The table gives calculated mean nearest-neighbour distance, density and density of states near the Fermi level for 10 crystals that contain iridium. The calculations were done in GPAW 26.7.0 at the PBEsol level. We did not need any calculation for the mean atomic mass, because it comes straight from the formula.

```
crystal            mean atomic mass (u)  mean nearest-neighbour distance (Å)  density (g/cm³)  DOS within 0.2 eV of the Fermi level (states/eV per atom)
NiIrSiGe (Pmn2_1)                 87.91                                 2.38           10.587                                                      0.186
CoPtIr2Si4 (Pm)                   93.85                                 2.36           11.372                                                      0.262
Al3CoPtIr (P4mm)                  87.86                                 2.54           11.142                                                      0.367
Al4CuIr (P4/mmm)                  60.62                                 2.54            6.046                                                      0.409
PtIrO4 (Cmmm)                     75.22                                 1.96           11.706                                                      0.655
V3Ir (Pm-3n)                      86.26                                 2.44           10.767                                                      0.676
Ag2AuIr (Pmm2)                   151.23                                 2.77           15.626                                                      0.694
ZrNbIr2 (Amm2)                   142.14                                 2.66           13.978                                                      0.705
AlCoNiIr (Pmmm)                   84.21                                 2.56           11.615                                                      1.227
IrW (CsCl type)                  188.03                                 2.70           20.538                                                      1.607
```

The density ranges from 6.046 g/cm³ for Al4CuIr up to 20.538 g/cm³ for IrW. When we compare the density with the density of states near the Fermi level, we see that a higher density usually comes with a higher density of states near the Fermi level.

This does not hold for CoPtIr2Si4 and Al4CuIr, though: the density of CoPtIr2Si4 is higher (11.372 g/cm³ compared with 6.046 g/cm³), yet its density of states near the Fermi level is lower than that of Al4CuIr (0.262 states/eV per atom compared with 0.409 states/eV per atom). The same thing happens with Ag2AuIr and AlCoNiIr. Even though Ag2AuIr has the higher density, at 15.626 g/cm³ versus 11.615 g/cm³, its density of states near the Fermi level is lower: 0.694 states/eV per atom for Ag2AuIr and 1.227 states/eV per atom for AlCoNiIr. If we only looked at the density, PtIrO4 and AlCoNiIr would seem alike (11.706 g/cm³ and 11.615 g/cm³), but the density of states near the Fermi level separates them clearly (0.655 states/eV per atom against 1.227 states/eV per atom). We split the table into the 3 crystals that contain aluminium and the others. The mean density is 9.601 g/cm³ for the first group and 13.511 g/cm³ for the second.